The table below lists the exciton binding energy and refractive index at 589 nm of 9 crystals of four elements, all calculated at the HSE06+BSE level with VASP 6.6.1. The calculations start from structures that had been relaxed with r2SCAN.

| crystal | structure | binding energy of the lowest direct exciton (eV) | refractive index at 589 nm |
|---|---|---|---|
| BaHfSb2O8 | P-3m1 | 1.278 | 1.9 |
| BaHfP2O8 | P-3m1 | 1.218 | 1.7 |
| Y2TaNbO8 | P2 | 1.133 | 2.2 |
| TaNbAl2O8 | P2 | 0.869 | 2.2 |
| YScC3N6 | Cm | 0.778 | 2.4 |
| Sc2TaNbO8 | P2 | 0.722 | 2.3 |
| TaNbIn2O8 | P2 | 0.644 | 2.3 |
| CuCNO | P6_3mc | 0.628 | 2.1 |
| Li2TaBiO6 | R3 | 0.452 | 2.5 |

- The refractive index at 589 nm is highest for Li2TaBiO6, with 2.5, and lowest for BaHfP2O8, with 1.7.
- On the whole, crystals with a larger exciton binding energy have a lower refractive index at 589 nm, though the tendency is not without exceptions.
- The tendency does not hold for YScC3N6 and CuCNO. Although the exciton binding energy of YScC3N6 is larger (0.778 eV as against 0.628 eV), its refractive index at 589 nm of 2.4 is higher than the 2.1 of CuCNO.
- The 5 crystals that contain tantalum have a mean refractive index at 589 nm of 2.3, the remainder one of 2.0.